Surface energy, mean nearest-neighbour distance, density of states near the Fermi level and work function in films that contain selenium

Here we collect the surface energy, mean nearest-neighbour distance, density of states near the Fermi level and work function of 6 films that contain selenium. The values come from calculations with PBEsol, run in Quantum ESPRESSO.

```
crystal         crystal structure    film  surface energy (J/m²)  mean nearest-neighbour distance (Å)  DOS within 0.2 eV of the Fermi level (states/eV per atom)  work function (eV)
CdCuSe2(11-20)                R3m   8.0 Å                   0.36                                2.387                                                       0.58                 5.5
TlNi2Se2(101)              I4/mmm  11.0 Å                   0.47                                2.417                                                       0.86                 4.9
MnSe(10-10)             NiAs type  13.1 Å                   0.62                                2.583                                                       0.64                 4.8
NiSe(11-20)                   R3m  14.8 Å                   0.70                                2.326                                                       0.50                 5.0
PdTeSe(11-20)                P3m1   5.9 Å                   0.73                                2.519                                                       0.30                 5.0
LaSe(110)               rock salt   8.5 Å                   1.00                                2.945                                                       0.62                 2.6
```

There is an inverse trend between the work function and the mean nearest-neighbour distance. Crystals with a larger work function mostly show a smaller mean nearest-neighbour distance. CdCuSe2(11-20) and NiSe(11-20) go against this trend. CdCuSe2(11-20) has the larger work function of the two, 5.5 eV against 5.0 eV. Yet its mean nearest-neighbour distance is larger: 2.387 Å against 2.326 Å.